## Calculated values of minimum direct gaps across crystals that contain silicon

What follows is a table of minimum direct gaps for 18 crystals that contain silicon, computed with VASP at the r2SCAN level. Structural relaxation was done in a separate, earlier step with PBE, and the values here were computed on the resulting structures. The mean atomic mass in the table is not a result of the calculations but follows directly from the chemical formula.

```
crystal     structure  minimum direct gap (eV)  mean atomic mass (u)
Si2Sn            P3m1                    0.241                  58.3
SiSn         wurtzite                    0.373                  73.4
Si7Sn           P-4m2                    0.534                  39.4
SiGe           P6_3mc                    0.571                  50.4
Si7Ge           P-43m                    0.604                  33.7
Sr2Si            Pnma                    0.623                  67.8
Si2Ge            C2/c                    0.765                  42.9
HfSiGe2O6      P4/mmm                    1.633                  44.8
HfSi2SnO8        Pmmm                    2.396                  40.1
HfSi3O8          C2/m                    4.047                  32.6
HfSiN2O            Cc                    4.126                  50.1
K2Si2Ge2O7      P-3m1                    4.157                  30.1
SiGeO4           Ima2                    4.657                  27.5
Si3N4          P6_3/m                    5.108                  20.0
ZrSiO4         Pmc2_1                    5.327                  30.6
ZrSi3O8          Fmm2                    5.427                  25.3
MgSiN2           R-3m                    5.702                  20.1
SiO2              I-4                    6.291                  20.0
```

Of all entries, SiO2 has the largest minimum direct gap, at 6.291 eV, while Si2Sn has the smallest minimum direct gap, at 0.241 eV. The minimum direct gaps and mean atomic masses in the table broadly move in opposite directions, so that a crystal with a larger minimum direct gap usually has a lower mean atomic mass. One departure from this trend is HfSiN2O: its minimum direct gap of 4.126 eV is larger than that of Si7Ge (0.604 eV), yet its mean atomic mass, 50.1 u, is higher than the 33.7 u of Si7Ge. Splitting the table into the 4 crystals that contain tin and all others gives mean minimum direct gaps of 0.886 eV and 3.503 eV, respectively.